The table lists the density, mean nearest-neighbour distance and formation energy of 13 crystals that contain gold, as calculated with PBEsol in GPAW. The mean atomic mass follows from the chemical formula alone and is not a result of the calculations.

```
crystal    structure  density (g/cm³)  mean nearest-neighbour distance (Å)  formation energy (eV/atom)  mean atomic mass (u)
TiZnAu6       P4/mmm           16.033                                 2.83                     -0.1501                 161.9
MgAlAu2     P6_3/mmc           10.394                                 2.69                     -0.5444                 111.3
Zr3Au          Pm-3n            9.680                                 2.80                     -0.4045                 117.7
InAg7AuSn         Pm           10.840                                 2.85                      0.0342                 118.6
Cu2AuCl3        P3m1            5.948                                 2.26                     -0.2350                  71.7
Cs2AuBiI6     P4/mmm            5.545                                 3.17                     -0.9552                 143.3
Ca2AuBi      Heusler            7.676                                 3.24                     -0.8417                 121.5
RbAuIBr2         P-1            5.428                                 2.72                     -0.9378                 113.8
AuSbS2          P3m1            6.301                                 2.44                      0.0625                  95.7
InAu10Bi          C2           17.275                                 2.88                     -0.0422                 191.1
LaAuSb2       P4/nmm            9.507                                 3.01                     -0.8127                 144.8
InAg9AuBi         Pm           11.450                                 2.88                     -0.0092                 124.3
GaAuTeS         Aem2            7.006                                 2.45                     -0.2242                 106.6
```

The table shows a tendency for the mean atomic mass to be higher in crystals whose mean nearest-neighbour distance is larger. One exception concerns Ca2AuBi and TiZnAu6. The mean nearest-neighbour distance is larger for Ca2AuBi (3.24 Å) than for TiZnAu6 (2.83 Å), while the mean atomic mass of Ca2AuBi, at 121.5 u, is lower than that of TiZnAu6, at 161.9 u. The mean nearest-neighbour distance ranges from 2.26 Å for Cu2AuCl3 to 3.24 Å for Ca2AuBi. For InAg7AuSn and InAu10Bi, the mean nearest-neighbour distance is nearly equal (2.85 Å and 2.88 Å), while the mean atomic mass differs markedly (118.6 u and 191.1 u).